### Table of maximum gap near the Fermi level and maximum atomic spin moment for point defects in crystals that contain nitrogen

Calculations with PBEsol+D3(BJ) in VASP gave the maximum gap near the Fermi level and maximum atomic spin moment of the 7 point defects in crystals that contain nitrogen shown below. Relaxation of the structures was done separately, with PBE, before the present calculations.

\begin{tabular}{lrrrr}
\hline
crystal & crystal structure & defect & max. gap near the Fermi level (eV) & max. spin moment of an atom (μB) \\
\hline
GaInN2 & R3m & In vacancy, cell of 27 atoms & 0.316 & 0.485 \\
Si3GeSn2N8 & Pm & 12.5\% C & 0.684 & 0.370 \\
CsLaNF & R3m & C-doped, cell of 28 atoms & 0.902 & 0.337 \\
Si3N4 & P31c & N vacancy (site 1 of 4), cell of 27 atoms & 1.489 & 0.200 \\
Ge2N2O & Cmc2\_1 & 16.7\% H & 1.551 & 0.175 \\
Mg2SiGeN4 & Pc & N vacancy (site 4 of 4), cell of 31 atoms & 1.754 & 0.135 \\
Si5GeN8 & R-3m & Si vacancy (4-fold site), cell of 27 atoms & 2.000 & 0.001 \\
\hline
\end{tabular}

No crystal in the table exceeds the maximum atomic spin moment of the In vacancy in GaInN2, which is 0.485 μB. None falls below that of the Si vacancy in Si5GeN8, which is 0.001 μB. There is no exception here. The sequence by maximum atomic spin moment, read backwards, is the sequence by maximum gap near the Fermi level. The 4 crystals that contain germanium have a mean maximum atomic spin moment of 0.170 μB, against 0.341 μB for the others.